**Table of volume per atom, lattice parameter b and band gap for crystals of space group P2 that contain oxygen**

Here are 11 crystals of space group P2 that contain oxygen with their volume per atom, lattice parameter b and band gap. The values were calculated with PBE, using Quantum ESPRESSO 7.5. Unlike the other columns, the mean atomic mass is simply worked out from the formula and is not a computed result.

```
crystal      volume per atom (Å³)  mean atomic mass (u)  b (Å)  band gap (eV)
ZrHfTi2O8                  13.060                    41  5.529          2.804
HfSiGeO6                   18.462                    42  6.150          4.356
Y2TaNbO8                   12.509                    48  5.505          3.574
HfSn3O8                    12.413                    55  5.808          1.967
Li2ZnSiGeO6                13.703                    25  5.974          3.468
SiGe2SnO8                   9.788                    35  5.439          1.867
CdW2SnO8                   13.858                    61  6.186          1.540
HfTi3O8                    10.928                    38  5.621          2.744
Zr3SiGe2O12                20.008                    36  6.271          4.509
HfSiGeSnO8                 10.544                    44  5.527          2.360
SiGeCO6                    12.502                    23  5.383          4.237
```

There is a tendency for a larger lattice parameter b to go with a larger volume per atom. It is a tendency, not a strict rule. The tendency does not hold for HfTi3O8 and Y2TaNbO8. Although HfTi3O8 has a larger lattice parameter b (5.621 Å against 5.505 Å), its volume per atom (10.928 Å³) is smaller than that of Y2TaNbO8 (12.509 Å³). HfSiGeSnO8 and SiGeCO6 go against the trend as well. The lattice parameter b of HfSiGeSnO8 is larger (5.527 Å compared with 5.383 Å), but its volume per atom (10.544 Å³) is smaller than that of SiGeCO6 (12.502 Å³). Of the crystals in the table, Zr3SiGe2O12 has the largest volume per atom (20.008 Å³) and SiGe2SnO8 the smallest volume per atom (9.788 Å³). Expect PBE band gaps to be smaller than what is measured, as is usually the case. Calculations of this sort don't establish that each crystal can be made, and some of them exist only on paper.